# Volume per atom and density for a set of crystals of space group P3m1

I ran PBE+D3(BJ) calculations in VASP 6.6.1 for 10 crystals of space group P3m1, and the table below gives the volume per atom and density that came out of them. The mean atomic mass in the table is not a result of the calculations but follows directly from the formula.

| crystal | mean atomic mass (u) | volume per atom (Å³) | density (g/cm³) |
|---|---|---|---|
| HfTeSe | 128.4 | 26.5 | 8.1 |
| NiPdIrWMo | 127.4 | 14.2 | 14.9 |
| BiPO | 85.3 | 19.5 | 7.3 |
| Mo2Se3S | 76.8 | 19.1 | 6.7 |
| Zr2BAs3 | 69.7 | 18.4 | 6.3 |
| Ga4Se3S | 68.5 | 23.8 | 4.8 |
| ZrSeS | 67.4 | 23.1 | 4.8 |
| ScSF | 32.0 | 14.2 | 3.7 |
| Na2F | 21.7 | 18.9 | 1.9 |
| Al2H2Cl | 18.3 | 14.0 | 2.2 |

The highest density belongs to NiPdIrWMo and the lowest density belongs to Na2F, with values of 14.9 g/cm³ and 1.9 g/cm³. The mean atomic mass follows the density fairly well, in the sense that crystals whose density is higher mostly have a higher mean atomic mass too. Not every pair fits, though. NiPdIrWMo has a density of 14.9 g/cm³ and HfTeSe one of 8.1 g/cm³, so NiPdIrWMo is the one with the higher density, and still its mean atomic mass of 127.4 u is lower than the 128.4 u of HfTeSe. Density is the mean atomic mass divided by the volume per atom, so the heavier atoms of HfTeSe are outweighed by the room they take up, 26.5 Å³ per atom against 14.2 Å³ for NiPdIrWMo. That is why HfTeSe ends up the less dense of the two.